Band gaps of crystals of three elements

For 6 crystals of three elements, the band gaps were calculated with HSE06 using VASP. The results are collected in the following table. Structural relaxation had been performed separately, with PBEsol, before the values reported here were computed. The mean atomic mass is obtained from the formula of each compound and is therefore not an outcome of the calculations.

```
crystal           band gap (eV)  mean atomic mass (u)
Li8GeO6 (R-3)               6.0                    15
ScTaO4 (Pnc2)               5.2                    48
Al3BP4 (P-43m)              1.8                    27
CdPbSe2 (Cm)                1.1                   119
SrMg2Bi2 (P-3m1)            1.1                   111
Pb4As2O (I4/mmm)            0.0                   142
```

The band gap ranges from 0.0 eV for Pb4As2O to 6.0 eV for Li8GeO6. The mean atomic mass and the band gap show a broad tendency to run in opposite directions. Crystals with a higher mean atomic mass mostly have a smaller band gap. A counterexample is provided by ScTaO4 and Al3BP4. The former has the higher mean atomic mass, 48 u as opposed to 27 u, but the larger band gap, 5.2 eV as opposed to 1.8 eV. For the rest of the table the mean band gap is 1.3 eV, whereas for the 3 crystals that contain oxygen it is 3.7 eV.